The table below lists the minimum optical phonon frequency, maximum zone-centre phonon frequency without LO shift and minimum direct gap of 10 crystals of three elements, all calculated with PBEsol in the unnamed code.

```
crystal,structure,min. optical phonon at Γ (cm⁻¹),"max. phonon at Γ, no LO shift (cm⁻¹)",minimum direct gap (eV)
SrMgC4,Cmmm,-168.35,1932.12,2.555
PbTiO3,P6_3/mmc,-92.83,835.08,2.099
CdSO3,P2_1/m,-80.91,931.85,3.402
Sc2ReO5,P4/n,-62.44,806.49,0.627
HfSnS4,Imma,23.48,326.90,0.305
NaCu7O4,C2/m,31.67,674.26,0.884
Al5SbAs4,Imm2,60.33,360.45,0.826
LuHO2,Pmn2_1,82.56,2657.57,4.384
ZnAl2Se4,I-42m,84.85,403.28,2.017
GeSiC2,P3m1,201.76,797.75,3.689
```

On the whole, a higher maximum zone-centre phonon frequency without LO shift goes with a larger minimum direct gap in this table. Compared with ZnAl2Se4, Sc2ReO5 has the higher maximum zone-centre phonon frequency without LO shift (806.49 cm⁻¹ against 403.28 cm⁻¹). Even so, its minimum direct gap is smaller: 0.627 eV against 2.017 eV. In the comparison of SrMgC4 with GeSiC2, the tendency is broken once more. Here SrMgC4 has the higher maximum zone-centre phonon frequency without LO shift of the two, at 1932.12 cm⁻¹ against 797.75 cm⁻¹, whereas its minimum direct gap of 2.555 eV is smaller than the 3.689 eV of GeSiC2. Sc2ReO5 and GeSiC2 have nearly the same maximum zone-centre phonon frequency without LO shift, 806.49 cm⁻¹ and 797.75 cm⁻¹, but clearly different minimum direct gap, 0.627 eV and 3.689 eV. At one end of the range lies LuHO2, with a minimum direct gap of 4.384 eV. At the other lies HfSnS4, with 0.305 eV. The phonon frequencies are tabulated with imaginary values given as negative numbers, so a negative entry signals that the structure is not stable in this form.